Sheets that contain chromium compared by band gap, maximum atomic spin moment and effective hole mass

For this comparison I took 6 sheets that contain chromium and calculated their band gap, maximum atomic spin moment and effective hole mass with rev-vdW-DF2, using VASP.

| crystal | form | band gap (eV) | max. spin moment of an atom (μB) | hole mass (mₑ) |
|---|---|---|---|---|
| CrSiTe3 | 2 layers | 0.45 | 3.02 | 0.30 |
| CrPS4 | 2 layers | 0.58 | 2.77 | 1.03 |
| CrClO | 2 layers | 0.63 | 2.83 | 0.63 |
| Cr3InCl4O4 | single layer | 0.97 | 2.85 | 0.83 |
| CrBr3 | single layer | 1.54 | 2.90 | 3.93 |
| CrCl3 | 2 layers | 1.69 | 2.84 | 2.79 |

I see a general tendency for the effective hole mass to be larger when the band gap is larger. It is a tendency, not a law. The tendency does not hold for CrClO compared with CrPS4. Although the band gap of CrClO is larger (0.63 eV against 0.58 eV), its effective hole mass, 0.63 mₑ, is smaller than the 1.03 mₑ of CrPS4. If I sort the table by effective hole mass, CrBr3 comes out on top at 3.93 mₑ and CrSiTe3 at the bottom at 0.30 mₑ.